The maximum atomic spin moment and maximum gap near the Fermi level of point defects in crystals that contain yttrium

The values in the table were not taken from experiment but calculated with HSE06 in VASP: they gave the maximum atomic spin moment and maximum gap near the Fermi level of 12 point defects in crystals that contain yttrium. The structures used here had first been relaxed with a different method, PBEsol.

| crystal | crystal structure | defect | max. spin moment of an atom (μB) | max. gap near the Fermi level (eV) |
|---|---|---|---|---|
| LaYO3 | P3m1 | 16.7% Ca | 0.10 | 5.33 |
| Y2O3 | P-3m1 | H interstitial, cell of 31 atoms | 0.20 | 4.90 |
| YScTa2O8 | P2 | Sc-on-Ta antisite (site 2 of 2), cell of 24 atoms | 0.66 | 4.26 |
| LaYSc2O6 | R3 | Sc vacancy (site 1 of 2), cell of 29 atoms | 0.53 | 3.60 |
| Y2TaNbO8 | P2 | Ta-on-Y antisite (site 2 of 2), cell of 24 atoms | 0.73 | 3.52 |
| YScGa4N6 | Cm | 12.5% Zn | 0.23 | 3.23 |
| YAl7N8 | Cmmm | 12.5% C | 0.29 | 3.15 |
| YScInN3 | P3m1 | Sc vacancy, cell of 23 atoms | 0.38 | 1.28 |
| YScIn2N4 | Pm | 6.25% C | 0.28 | 1.27 |
| YSc2Al3N6 | C2 | N interstitial, cell of 37 atoms | 0.23 | 0.93 |
| Y2ScAlN4 | R3m | C-doped, cell of 32 atoms | 0.31 | 0.83 |
| YGa3N4 | P3m1 | 6.25% Ge | 0.38 | 0.21 |

Sorting the crystals by maximum gap near the Fermi level left their maximum atomic spin moment values in no recognisable order. We split the table into the 5 crystals that contain oxygen and the others. The mean maximum gap near the Fermi level was 4.32 eV for the first group and 1.56 eV for the second.